For 6 crystals that contain strontium, the birefringence, mean nearest-neighbour distance, maximum zone-centre phonon frequency without LO shift and electronic permittivity were calculated with PBE using VASP 6.6.1, and the results are collected in the following table.

| crystal | birefringence, extraordinary less ordinary index | mean nearest-neighbour distance (Å) | max. phonon at Γ, no LO shift (cm⁻¹) | electronic relative permittivity |
|---|---|---|---|---|
| CsSrF3 (cubic perovskite) | 0.0000 | 2.616 | 323.17 | 2.2 |
| SrH2 (fluorite) | 0.0000 | 2.542 | 846.39 | 3.6 |
| SrMgF4 (P4/mmm) | 0.0168 | 2.302 | 411.93 | 2.2 |
| Sr2TiSnO6 (P4mm) | −0.0485 | 2.107 | 763.58 | 4.7 |
| SrSb2O6 (P-31m) | −0.1948 | 2.084 | 629.31 | 3.5 |
| SrCaTi2O6 (I4mm) | −0.1522 | 2.020 | 820.30 | 5.6 |

At one end of the range lies SrH2, with a maximum zone-centre phonon frequency without LO shift of 846.39 cm⁻¹. At the other lies CsSrF3, with 323.17 cm⁻¹. A tendency can be seen for the electronic permittivity to be higher in crystals whose maximum zone-centre phonon frequency without LO shift is higher. For SrH2 and Sr2TiSnO6 the tendency does not hold. With 846.39 cm⁻¹, the maximum zone-centre phonon frequency without LO shift of SrH2 is higher than the 763.58 cm⁻¹ of Sr2TiSnO6, yet its electronic permittivity, 3.6, is lower than 4.7. Averaged over the 3 crystals that contain oxygen, the maximum zone-centre phonon frequency without LO shift is 737.73 cm⁻¹. For the remaining crystals the mean is 527.16 cm⁻¹.